Computed surface energy and mean nearest-neighbour distance across films with (100) faces that contain tin

The table lists surface energy and mean nearest-neighbour distance for 11 films with (100) faces that contain tin, calculated with MACE-MPA-0 in MACE.

| crystal | crystal structure | film | surface energy (J/m²) | mean nearest-neighbour distance (Å) |
|---|---|---|---|---|
| Ti2NiSn(100) | Ama2 | 4.6 Å | 1.246 | 2.493 |
| SnO2(100) | P4_2/mnm | 4.8 Å | 1.100 | 2.039 |
| NiCu2Sn(100) | Ama2 | 8.6 Å | 0.977 | 2.595 |
| HfSnO4(100) | Cmmm | 10.1 Å | 0.947 | 2.050 |
| NiCuAgSn(100) | Pmn2_1 | 6.7 Å | 0.839 | 2.667 |
| Cu3Sn(100) | Pmmn | 8.7 Å | 0.802 | 2.653 |
| ZnSnO3(100) | C2/m | 12.6 Å | 0.671 | 1.985 |
| SrSnP(100) | P4/nmm | 4.3 Å | 0.603 | 2.621 |
| CuAu5Sn6(100) | C2/m | 6.6 Å | 0.538 | 2.792 |
| Sn4PbSe5(100) | I4/mmm | 6.3 Å | 0.410 | 2.874 |
| SnPb2Se3(100) | I4/mmm | 6.4 Å | 0.408 | 2.970 |

Sorting by surface energy roughly reverses the order by mean nearest-neighbour distance: the higher the surface energy, the smaller the mean nearest-neighbour distance, on the whole. Not every pair follows the rule. The surface energy of NiCu2Sn(100) is higher than that of ZnSnO3(100), 0.977 J/m² against 0.671 J/m², yet its mean nearest-neighbour distance, 2.595 Å, is larger than that of ZnSnO3(100), 1.985 Å. Another case: NiCuAgSn(100) shows a higher surface energy than SrSnP(100) does (0.839 J/m² and 0.603 J/m²), and still its mean nearest-neighbour distance, at 2.667 Å, is larger than the 2.621 Å of SrSnP(100). At the top in surface energy stands Ti2NiSn(100) with 1.246 J/m², at the bottom SnPb2Se3(100) with 0.408 J/m². The 3 crystals that contain nickel have a mean surface energy of 1.021 J/m², the rest 0.685 J/m².